**A table of gap between filled and empty levels and maximum atomic spin moment for point defects in crystals that contain silicon**

We calculated the gap between filled and empty levels and maximum atomic spin moment of 10 point defects in crystals that contain silicon with PBE, using VASP 6.6.1, and collected the results in the table below. The crystal structures were relaxed beforehand with PBEsol.

```
crystal    crystal structure                                                                                defect  gap between filled and empty levels (eV)  max. spin moment of an atom (μB)
Si3PbO8                   C2                                                      F interstitial, cell of 25 atoms                                      0.78                             0.489
LuScSi2O7                 C2                                                            Cl-doped, cell of 33 atoms                                      0.46                             0.299
SnSiO4                   I-4                                                            Bi-doped, cell of 30 atoms                                      0.30                             0.156
SiO2                   I-4m2                                                                                20% Bi                                      0.29                             0.189
Si3N4                   P31c                                                            Sb-doped, cell of 28 atoms                                      0.14                             0.223
Ge2SiN4                I-42d                                                          Si vacancy, cell of 27 atoms                                      0.11                             0.482
Zn2SiO4                I-42d                                                            In-doped, cell of 28 atoms                                      0.00                             0.118
SiGe4                   C2/m                                            Ge vacancy (site 4 of 4), cell of 29 atoms                                      0.00                             0.000
ZnSi2SnO7                 C2                                                            Sb-doped, cell of 33 atoms                                      0.00                             0.214
SiGe                    P3m1  Ge vacancy (site 1 of 3), +1.5% biaxial strain in the (0001) plane, cell of 23 atoms                                      0.00                             0.000
```

On the whole, the gap between filled and empty levels and the maximum atomic spin moment rise together, though not in every case. The tendency does not hold for Bi-doped SnSiO4 and the Si vacancy in Ge2SiN4. With 0.30 eV, Bi-doped SnSiO4 has a larger gap between filled and empty levels than the Si vacancy in Ge2SiN4 (0.11 eV), while its maximum atomic spin moment, 0.156 μB, is smaller than that of the Si vacancy in Ge2SiN4 (0.482 μB).